For each of 7 crystals of space group Pnnm, the table records the mean nearest-neighbour distance and lattice parameter c as calculated with r2SCAN in GPAW.

| crystal | mean nearest-neighbour distance (Å) | c (Å) |
|---|---|---|
| InS | 2.5224 | 3.96 |
| NiSb2 | 2.5377 | 3.86 |
| MgSi2B2 | 2.0890 | 3.40 |
| FeS2 | 2.2248 | 3.38 |
| PtO2 | 1.9999 | 3.15 |
| CrB4 | 1.7876 | 2.85 |
| MgB2C2 | 1.7211 | 2.77 |

As a rule, though not without exceptions, the crystals whose lattice parameter c is larger also have the larger mean nearest-neighbour distance. Compared with NiSb2, InS has the larger lattice parameter c (3.96 Å against 3.86 Å) and yet the smaller mean nearest-neighbour distance (2.5224 Å against 2.5377 Å). No crystal in the table exceeds the mean nearest-neighbour distance of NiSb2, which is 2.5377 Å, and none falls below that of MgB2C2, which is 1.7211 Å.